Calculated band gap, density and volume per atom of crystals of two elements

The table lists the band gap, density and volume per atom of 10 crystals of two elements, calculated with HSE06 in VASP.

\begin{tabular}{lrrr}
\hline
crystal & band gap (eV) & density (g/cm³) & volume per atom (Å³) \\
\hline
MnSi (CsCl type) & 0.0 & 6.7 & 10.36 \\
ZrO2 (fluorite) & 5.0 & 6.3 & 10.88 \\
SnO2 (P4\_2/nmc) & 2.7 & 7.3 & 11.37 \\
NiSi2 (fluorite) & 0.0 & 4.9 & 12.98 \\
Al2Cu (I4/mmm) & 0.0 & 4.5 & 14.59 \\
PbF2 (fluorite) & 5.8 & 7.7 & 17.56 \\
Hf3Pt (Pm-3n) & 0.0 & 15.7 & 19.30 \\
NaLi7 (Im-3m) & 0.0 & 0.7 & 22.69 \\
TiO2 (P6\_3/mmc) & 5.0 & 1.8 & 23.98 \\
HgTe (zinc blende) & 0.0 & 7.7 & 35.41 \\
\hline
\end{tabular}

Sorting by the band gap gives no recognizable order in the volume per atom. HgTe has the largest volume per atom in the table (35.41 Å³), and MnSi has the smallest volume per atom (10.36 Å³).